Table of calculated density, formation energy and volume per atom for crystals of space group P-4m2

For 9 crystals of space group P-4m2, the density, formation energy and volume per atom given in the table were obtained from PBEsol calculations performed with VASP. The mean atomic mass given in the table follows from the composition alone and does not depend on the calculations.

```
crystal	density (g/cm³)	formation energy (eV/atom)	volume per atom (Å³)	mean atomic mass (u)
Al2CuPt2Ir	11.650	-0.250	16.627	116.6
Ca2HfMnBi4	8.873	-0.353	26.889	143.7
Mn3Ga2Co3	8.604	-0.074	11.605	60.1
ZrTlCuN2	7.292	-0.354	17.633	77.4
GaIn3N4	6.783	-0.135	14.389	58.8
In4Sb3P	5.526	-0.076	32.137	106.9
BSbP2	4.574	0.146	17.654	48.6
ScCuS2	3.527	-1.168	20.320	43.2
Al3GaAs2P2	3.486	-0.452	21.579	45.3
```

Across the table, the mean atomic mass generally follows the density: where the density is higher, the mean atomic mass is usually higher too. Not all pairs follow the trend. For Mn3Ga2Co3, the density is higher than for In4Sb3P (8.604 g/cm³ against 5.526 g/cm³), while the mean atomic mass of Mn3Ga2Co3 (60.1 u) is lower than that of In4Sb3P (106.9 u). The lower density of In4Sb3P compared with Mn3Ga2Co3, despite its heavier atoms, follows from its larger volume per atom, which is 32.137 Å³ for In4Sb3P and 11.605 Å³ for Mn3Ga2Co3. Among the crystals in the table, Al2CuPt2Ir has the highest density (11.650 g/cm³), whereas Al3GaAs2P2 has the lowest (3.486 g/cm³). The 3 crystals that contain phosphorus have a mean density of 4.529 g/cm³, while the remaining ones average 7.788 g/cm³. These calculations do not establish that all of the crystals can be made. Some of them exist only on paper.